We calculated the band gap and lattice parameter c of 6 crystals of space group P-42m that contain tellurium with PBEsol, using the unnamed code, and collected the results in the table below. We list the mean atomic mass for reference. It is taken from the formula rather than computed.

| crystal | band gap (eV) | c (Å) | mean atomic mass (u) |
|---|---|---|---|
| CaAl2Te4 | 1.159 | 7.1434 | 86.3 |
| Ga2FeTe4 | 0.000 | 5.9561 | 100.8 |
| LiTaCu2Te4 | 0.997 | 6.4739 | 103.2 |
| Al2CdTe4 | 1.449 | 6.2595 | 96.7 |
| Al2HgTe4 | 0.837 | 6.2691 | 109.3 |
| ZnAl2Te4 | 1.462 | 6.0096 | 90.0 |

There is a tendency for a higher mean atomic mass to come with a smaller band gap, with some exceptions. For LiTaCu2Te4 against Ga2FeTe4 it works the other way: the higher mean atomic mass belongs to LiTaCu2Te4 (103.2 u against 100.8 u), but the band gap of LiTaCu2Te4 is larger (0.997 eV against 0.000 eV).

Keep in mind that PBEsol usually gives band gaps smaller than those measured.